Crystals that contain tungsten, calculated volume per atom and density of states near the Fermi level

This table gives 9 crystals that contain tungsten with their volume per atom and density of states near the Fermi level, calculated in SIESTA 5.4.2 with revPBE. The mean atomic mass is fixed by the formula and is not a result of the runs.

```
crystal,volume per atom (Å³),DOS within 0.2 eV of the Fermi level (states/eV per atom),mean atomic mass (u)
Nb3W (P4/mmm),17.797,1.163,116
VWO5 (I4mm),17.094,0.333,45
NbWMo3 (Fmm2),16.468,0.520,113
TiW (Cmmm),16.428,1.425,116
W3Mo2 (I4/mmm),16.220,0.509,149
WSi2 (I4/mmm),13.790,0.091,80
NiW (CsCl type),13.703,1.487,121
WO2 (rutile),11.378,0.314,72
Ta2WN3 (R32),10.843,0.377,98
```

The highest density of states near the Fermi level belongs to NiW (1.487 states/eV per atom), the lowest density of states near the Fermi level to WSi2 (0.091 states/eV per atom). Crystals with a higher density of states near the Fermi level mostly have a higher mean atomic mass, with some exceptions. TiW and W3Mo2 go against this: TiW has the higher density of states near the Fermi level (1.425 states/eV per atom against 0.509 states/eV per atom) but the lower mean atomic mass (116 u against 149 u).